**Point defects in crystals that contain oxygen: maximum gap near the Fermi level, substitution energy and change in volume per atom**

Below are maximum gap near the Fermi level, substitution energy and change in volume per atom for 7 point defects in crystals that contain oxygen, as obtained from calculations with r2SCAN+rVV10 in the unnamed plane-wave code.

| crystal | crystal structure | defect | max. gap near the Fermi level (eV) | substitution energy (eV) | change in volume (%) |
|---|---|---|---|---|---|
| PbTiO3 | P4mm | Cd-doped, cell of 40 atoms | 2.3 | 9.471 | 5.9 |
| AlAgO2 | Pna2_1 | Zn-doped, cell of 32 atoms | 1.0 | 6.019 | 0.6 |
| Ga2O3 | Ia-3 | H-doped, cell of 40 atoms | 3.3 | 5.831 | 1.5 |
| LiLa2FeO6 | R-3 | Ca-doped, cell of 40 atoms | 1.2 | 4.093 | −0.7 |
| BaTiO3 | Amm2 | S-doped, cell of 40 atoms | 2.3 | 4.090 | 4.1 |
| BaCu2O2 | I4_1/amd | Pb-doped, cell of 30 atoms | 0.3 | 1.129 | 3.7 |
| Li2GeO3 | Cmc2_1 | Al-doped, cell of 36 atoms | 3.9 | −0.893 | −0.2 |

The largest maximum gap near the Fermi level in the table belongs to Al-doped Li2GeO3 (3.9 eV), the smallest to Pb-doped BaCu2O2 (0.3 eV). No clear relation between maximum gap near the Fermi level and substitution energy is seen in this table. The energies below are for neutral defects and assume that atoms are exchanged with the pure elements.